## Mean nearest-neighbour distance, formation energy and effective hole mass for a set of crystals that contain aluminium

For 18 crystals that contain aluminium, I calculated the mean nearest-neighbour distance, formation energy and effective hole mass with PBE in VASP. The results are in the table below.

```
crystal,structure,mean nearest-neighbour distance (Å),formation energy (eV/atom),hole mass (mₑ)
Al2Ga3Sb5,C2,2.69,-0.16,0.057
Al5Ga3As8,Cm,2.48,-0.43,0.150
AlIn2AsP2,Cm,2.48,-0.33,0.152
Al8GaInAs10,Cm,2.49,-0.44,0.212
Al2GaSb2As,Pm,2.58,-0.23,0.258
Al4GaP5,I-4,2.38,-0.59,0.321
Al3Ga2SbAs2P2,Cm,2.44,-0.39,0.335
Al6GaP7,R3m,2.38,-0.60,0.367
Al2B2PN3,P3m1,1.71,-0.77,0.391
AlBPN,P3m1,1.78,-0.76,0.396
Sc4AlIn2N7,Imm2,2.21,-1.09,0.642
Al2O3,R3m,1.88,-2.93,0.773
ScAl2GaO6,P-3m1,1.92,-2.82,0.867
YScAl2O6,R32,1.95,-3.23,0.940
NaLiAl2S4,P3m1,2.28,-1.05,1.021
ScAlInN3,Cc,1.99,-0.94,1.067
Al3InO6,R32,1.91,-2.60,1.905
AlInO3,R3,1.97,-2.20,2.027
```

There is a general tendency for the mean nearest-neighbour distance to be larger where the formation energy is higher. For Al2B2PN3 and YScAl2O6 the tendency is reversed. The formation energy is -0.77 eV/atom for Al2B2PN3 and -3.23 eV/atom for YScAl2O6, while the mean nearest-neighbour distance is 1.71 Å and 1.95 Å, so that the mean nearest-neighbour distance of Al2B2PN3 is smaller despite its higher formation energy. At 2.69 Å, the mean nearest-neighbour distance of Al2Ga3Sb5 is the largest in the table. That of Al2B2PN3, at 1.71 Å, is the smallest.